The elastic constant C44, elastic constant C33 and Poisson's ratio of crystals of three elements

The table below lists the elastic constant C44, elastic constant C33 and Poisson's ratio of 15 crystals of three elements. All values were calculated with r2SCAN in the unnamed code.

\begin{tabular}{lrrrr}
\hline
crystal & structure & C44 (GPa) & C33 (GPa) & Poisson's ratio \\
\hline
KGdTe2 & R-3m & 19.8 & 45 & 0.24 \\
KLuTe2 & R-3m & 21.2 & 51 & 0.23 \\
Y2CuO4 & I4/mmm & 30.9 & 267 & 0.32 \\
CdBiO3 & R3 & 33.8 & 129 & 0.35 \\
Li2NbF6 & P-31m & 46.5 & 118 & 0.29 \\
Li2ZrF6 & P-31m & 52.7 & 126 & 0.24 \\
Li2HfF6 & P-31m & 53.2 & 130 & 0.24 \\
LuIn3C3 & P6\_3/mmc & 77.5 & 188 & 0.23 \\
WMoN2 & P-6m2 & 110.8 & 688 & 0.31 \\
Si4SnC5 & P3m1 & 134.3 & 512 & 0.18 \\
TaMoN2 & P-6m2 & 156.6 & 749 & 0.27 \\
Si4GeC5 & P3m1 & 164.7 & 551 & 0.16 \\
NbMoN2 & P-6m2 & 165.4 & 736 & 0.26 \\
Sc2AlN3 & I4/mmm & 196.2 & 408 & 0.19 \\
VMoN2 & P-6m2 & 198.5 & 843 & 0.23 \\
\hline
\end{tabular}

Across most of the table, the crystals with a higher elastic constant C44 are also the ones with a higher elastic constant C33. One exception is Li2ZrF6 compared with Y2CuO4: its elastic constant C44 is higher, 52.7 GPa against 30.9 GPa, but its elastic constant C33 of 126 GPa is lower than the 267 GPa of Y2CuO4. No steady trend in the elastic constant C33 is seen in the series VMoN2 843 GPa, NbMoN2 736 GPa, TaMoN2 749 GPa, even though only one element is replaced by the next one down its group.